### Table of minimum direct gap, Debye temperature and longitudinal speed of sound for crystals that contain bismuth

For 6 crystals that contain bismuth, the minimum direct gap, Debye temperature and longitudinal speed of sound were calculated with PBEsol using Quantum ESPRESSO. The results are given in the table below.

| crystal | minimum direct gap (eV) | elastic Debye temperature (K) | longitudinal speed of sound (km/s) |
|---|---|---|---|
| NaTi2BiO6 (P4mm) | 2.44 | 358 | 4.686 |
| KBiS2 (R-3m) | 1.71 | 249 | 3.908 |
| RbBiS2 (R-3m) | 1.68 | 230 | 3.710 |
| NaBiS2 (R-3m) | 1.55 | 258 | 3.877 |
| Al3BiAs2 (Imm2) | 0.58 | 296 | 4.684 |
| Sr3BiN (Pm-3m) | 0.20 | 284 | 4.164 |

Within this table, the minimum direct gap could not be predicted from the longitudinal speed of sound. The largest minimum direct gap in the set belonged to NaTi2BiO6, at 2.44 eV, while Sr3BiN had the smallest minimum direct gap, at 0.20 eV. Replacing one element by the next one down its group did not shift the minimum direct gap in a consistent direction: NaBiS2 1.55 eV, KBiS2 1.71 eV, RbBiS2 1.68 eV.